# Mean nearest-neighbour distance and surface energy of films that contain silicon

This update covers 16 films that contain silicon, with the mean nearest-neighbour distance and surface energy of each calculated with PET-OMAD-S in UPET.

```
crystal        crystal structure    film  mean nearest-neighbour distance (Å)  surface energy (J/m²)
BaSi2(11-20)           CdI2 type   6.1 Å                                2.737                    0.6
Si2Ge3Pb(100)              I-4m2   8.2 Å                                2.512                    0.8
ZrSiO4(001)               I4_1/a   5.2 Å                                1.732                    1.0
TiPdSi2(010)              P2_1/m   7.1 Å                                2.425                    1.4
PdSi(100)                   Pnma   5.6 Å                                2.387                    1.7
TiSi(100)                   Cmmm  10.9 Å                                2.617                    1.7
PtSi(001)                   Pnma  11.9 Å                                2.414                    1.7
TiSiGe(010)                 Fdd2   4.3 Å                                2.475                    1.7
ZrSiS(100)                P4/nmm   7.0 Å                                2.514                    1.7
ZrSi2(001)                  Fddd   8.9 Å                                2.549                    1.7
TiSi2(001)                  Cmcm   3.5 Å                                2.450                    1.9
Cr2MoSi6(001)               C222   6.4 Å                                2.477                    2.1
NbSi2(0001)               P6_422   8.8 Å                                2.542                    2.1
ZrSi(100)                   Pnma   6.9 Å                                2.562                    2.4
ReSi(001)                  P2_13   9.5 Å                                2.430                    2.6
WSi2(100)                 I4/mmm   4.8 Å                                2.451                    2.8
```

As far as this table goes, the surface energy and the mean nearest-neighbour distance look unrelated. The surface energy ranges from 0.6 J/m² for BaSi2(11-20) up to 2.8 J/m² for WSi2(100).